This table collects calculated Debye temperature, mean nearest-neighbour distance and bulk modulus for 10 crystals that contain hafnium. The calculations were carried out in MACE 0.3.16 with MACE-MPA-0. It should be said that the mean atomic mass is taken from the formula and is not an output of the calculations.

```
crystal,elastic Debye temperature (K),mean atomic mass (u),mean nearest-neighbour distance (Å),bulk modulus (GPa)
Sc3Hf3FeTe2 (Amm2),249,109,2.780,76.3
Hf4TiCN4 (R3m),524,83,2.238,271.3
HfTaSi2 (Pmmm),299,104,2.648,143.6
HfTiNb2O8 (Cmm2),502,45,2.035,195.4
HfFeNi (Imma),339,98,2.582,164.0
HfTi3NbN5 (Imm2),617,49,2.133,256.5
CaHfMoO6 (P312),391,46,2.021,92.8
ScHf2Nb (Pmm2),236,124,3.033,112.0
Zr3HfO8 (P2),464,48,2.062,155.2
HfTiN (Pmn2_1),437,80,2.147,191.2
```

Of the crystals in the table, Hf4TiCN4 has the highest bulk modulus (271.3 GPa) and Sc3Hf3FeTe2 has the lowest bulk modulus (76.3 GPa). Crystals whose Debye temperature is higher mostly turn out to have a higher bulk modulus as well.

CaHfMoO6 and HfTaSi2 are a case where the tendency fails, since CaHfMoO6 has the higher Debye temperature (391 K compared with 299 K) but a bulk modulus that is lower (92.8 GPa compared with 143.6 GPa). The mean bulk modulus is 239.7 GPa for the 3 crystals that contain nitrogen and 134.2 GPa for all the others.